This table gives calculated substitution energy and maximum gap near the Fermi level for 7 point defects in crystals that contain gallium. The calculations used r2SCAN and were run in the unnamed plane-wave code.

\begin{tabular}{lrrrr}
\hline
crystal & crystal structure & defect & substitution energy (eV) & max. gap near the Fermi level (eV) \\
\hline
Ga4SnSb2Te & I-42m & As-doped, cell of 32 atoms & 0.33 & 0.4 \\
GaAlP2 & R3m & In-doped, cell of 28 atoms & 0.52 & 1.0 \\
GaIn3AsP3 & Cm & Zn-doped, cell of 32 atoms & 0.76 & 0.9 \\
Ga2O3 & C2/m & F-doped, cell of 30 atoms & 1.13 & 2.7 \\
GaP & zinc blende & B-doped, cell of 54 atoms & 1.39 & 1.7 \\
AlGa3P4 & P-43m & Sn-doped, cell of 32 atoms & 2.16 & 1.7 \\
Mg2Al3GaO8 & R-3m & Co-doped, cell of 28 atoms & 4.94 & 2.4 \\
\hline
\end{tabular}

The highest substitution energy belongs to Co-doped Mg2Al3GaO8 (4.94 eV), the lowest to As-doped Ga4SnSb2Te (0.33 eV). Crystals with a higher substitution energy generally have a larger maximum gap near the Fermi level as well. Compared with F-doped Ga2O3, Sn-doped AlGa3P4 has a higher substitution energy (2.16 eV versus 1.13 eV) but a smaller maximum gap near the Fermi level (1.7 eV versus 2.7 eV), contrary to the general pattern.

The defects are neutral, and their energies refer to atoms exchanged with the pure elements.